## Comparing formation energy and band gap across crystals that contain cadmium

Each row of the table is one of 8 crystals that contain cadmium. The columns hold formation energy and band gap, and these were computed in Quantum ESPRESSO 7.5 with PBEsol.

```
crystal	formation energy (eV/atom)	band gap (eV)
AlCd2CuSe4 (I-4)	-0.5735	0.41
Mg3CdS4 (P3m1)	-1.2219	2.07
CdCu5O6 (Cm)	-0.5055	0.00
Cd2SeS (C2)	-0.5880	0.67
Mg2Cd (Cmcm)	-0.0891	0.00
MgZn2CdO4 (P1)	-1.6073	0.75
Zn3Cd4HgTe8 (C2)	-0.3370	0.59
MgCd2S3 (Imm2)	-0.8924	1.65
```

It helps to look at a subset. Among the crystals, 3 contain sulfur. Their mean band gap is 1.46 eV, against 0.35 eV for the remaining ones. Most crystals with a higher formation energy have a smaller band gap. This is a tendency, not a strict rule. The tendency does not hold everywhere. Take Mg3CdS4 and MgZn2CdO4. The formation energy of Mg3CdS4 is -1.2219 eV/atom and that of MgZn2CdO4 is -1.6073 eV/atom, so Mg3CdS4 has the higher formation energy. Even so, the band gap of Mg3CdS4 is larger than that of MgZn2CdO4, 2.07 eV compared with 0.75 eV. With PBEsol, calculated band gaps tend to come out smaller than the measured values.